Films that contain boron: mean nearest-neighbour distance and surface energy

Here are 9 films that contain boron with their mean nearest-neighbour distance and surface energy. The values come from PET-OMAD-S calculations run in UPET 0.3.1.

```
crystal          crystal structure    film  mean nearest-neighbour distance (Å)  surface energy (J/m²)
MoB(110)                  I4_1/amd   4.4 Å                                2.007                    2.9
BN(10-10)                 wurtzite  11.1 Å                                1.509                    2.3
V3B2(100)                   P4/mbm   8.6 Å                                2.016                    4.0
GaInBAs3(11-20)               P3m1   7.8 Å                                2.284                    0.3
AlBAsN(11-20)                  R3m   6.5 Å                                1.717                    1.2
ScTaB2(100)                 Pmn2_1   9.4 Å                                2.064                    2.9
In2BAs3(100)                  Imm2   5.9 Å                                2.252                    0.5
BP(110)                zinc blende   7.9 Å                                1.916                    2.2
Mo3B2(100)                  P4/mbm   9.0 Å                                2.117                    3.3
```

Surface energy and mean nearest-neighbour distance show no clear connection in this set of crystals. 3 of the crystals contain arsenic. Their surface energy averages 0.7 J/m², while the others come to 2.9 J/m².